Calculated band gap, lattice parameter a and density of crystals of space group I-42m that contain arsenic

For 13 crystals of space group I-42m that contain arsenic I calculated the band gap, lattice parameter a and density with PBEsol, running the calculations in the unnamed code. The table lists the results. Note on the mean atomic mass: it is derived from the formula, not from the calculations. I should point out that these calculations say nothing about whether every crystal listed can actually be made. Some are known only on paper.

| crystal | band gap (eV) | a (Å) | mean atomic mass (u) | density (g/cm³) |
|---|---|---|---|---|
| AlFe6AsN2 | 0.00 | 5.13 | 46.5 | 7.691 |
| In4Sb3As | 0.00 | 8.09 | 112.4 | 7.301 |
| Na4ZnHg3As4 | 0.00 | 6.15 | 88.2 | 6.477 |
| KTl2AsO4 | 0.55 | 6.70 | 73.3 | 6.334 |
| Cu2AgAsSe4 | 0.00 | 5.72 | 78.2 | 5.847 |
| Na4Zn3HgAs4 | 0.00 | 5.92 | 65.7 | 5.244 |
| ZnGa2SiAs4 | 0.77 | 5.62 | 66.6 | 5.033 |
| Ga4SbAsP2 | 0.55 | 5.66 | 67.2 | 4.926 |
| Al3InAs4 | 1.29 | 5.77 | 61.9 | 4.282 |
| BeAl2SiAs4 | 1.05 | 5.49 | 48.8 | 3.901 |
| Al4SbAsP2 | 0.82 | 5.69 | 45.8 | 3.310 |
| KLi2AsO4 | 4.19 | 5.29 | 24.0 | 3.224 |
| KNa2AsO4 | 3.63 | 5.73 | 28.0 | 3.102 |

The mean band gap comes to 2.79 eV over the 3 crystals that contain potassium, and to 0.45 eV over all others. Most crystals with a higher density come out with a smaller band gap. Compare KTl2AsO4 with Na4Zn3HgAs4. With 6.334 g/cm³ against 5.244 g/cm³, KTl2AsO4 has a higher density, yet its band gap of 0.55 eV is larger than the 0.00 eV of Na4Zn3HgAs4.